We computed the maximum atomic spin moment, change in volume per atom, gap between filled and empty levels and distance to the site's neighbours of 7 point defects in crystals that contain gold with PBE in VASP. The values are listed below.

```
crystal       crystal structure                                                               defect  max. spin moment of an atom (μB)  change in volume (%)  gap between filled and empty levels (eV)  mean distance to neighbours (Å)
NaAuF4                   I4/mcm                                           Zn-doped, cell of 24 atoms                              0.20                  -2.9                                     0.000                            1.888
Cs2Au2Br3Cl3               Fmm2                                           Te-doped, cell of 30 atoms                              0.31                   1.4                                     0.227                            2.665
YAuO2                  P6_3/mmc  N-doped, −1.5% biaxial strain in the (0001) plane, cell of 32 atoms                              0.34                   0.1                                     0.000                            2.227
CsAuCl3                  I4/mmm                                           Zn-doped, cell of 30 atoms                              0.39                  -0.4                                     0.153                            2.426
KAuCl4                   P2_1/c                                           Pt-doped, cell of 24 atoms                              0.48                  -0.3                                     0.000                            2.284
KAuF4                    I4/mcm                                           Se-doped, cell of 24 atoms                              0.50                   6.4                                     0.369                            2.360
Au2O3                      Fdd2                                                              5.56% N                              0.58                   0.5                                     0.838                            1.962
```

In most cases, a larger change in volume per atom goes together with a larger gap between filled and empty levels. The trend does not hold for N-doped YAuO2 and Zn-doped CsAuCl3. Although N-doped YAuO2 has the larger change in volume per atom of the two (0.1 % against -0.4 %), its gap between filled and empty levels is smaller than that of Zn-doped CsAuCl3 (0.000 eV against 0.153 eV).